## Calculated effective hole mass, effective electron mass and minimum direct gap of crystals that contain hafnium

AM05 calculations in VASP 6.6.1 gave the effective hole mass, effective electron mass and minimum direct gap listed here for 6 crystals that contain hafnium. Before these calculations, the structures were relaxed using PBE. No calculation is needed for the mean atomic mass: the formula gives it.

| crystal | structure | mean atomic mass (u) | hole mass (mₑ) | electron mass (mₑ) | minimum direct gap (eV) |
|---|---|---|---|---|---|
| Hf3TiS8 | P-4m2 | 70 | 0.3 | 0.2 | 0.315 |
| Hf4SeS7 | R3m | 85 | 0.5 | 0.3 | 0.502 |
| Zr2HfSiO8 | Pmm2 | 43 | 1.5 | 0.4 | 1.650 |
| Hf2Sn3O10 | Cmmm | 58 | 1.7 | 0.3 | 2.134 |
| Hf2SiN4 | Cc | 63 | 2.1 | 1.4 | 2.367 |
| Zr2HfO6 | P-3m1 | 51 | 0.7 | 0.9 | 3.638 |

Broadly, minimum direct gap and effective electron mass rise together, so a larger minimum direct gap usually means a larger effective electron mass. Hf2Sn3O10 goes against this: its minimum direct gap is larger than that of Zr2HfSiO8 (2.134 eV against 1.650 eV), yet its effective electron mass is smaller (0.3 mₑ against 0.4 mₑ). The 3 crystals that contain oxygen have a mean minimum direct gap of 2.474 eV, the others one of 1.061 eV. The largest minimum direct gap belongs to Zr2HfO6 (3.638 eV), the smallest to Hf3TiS8 (0.315 eV).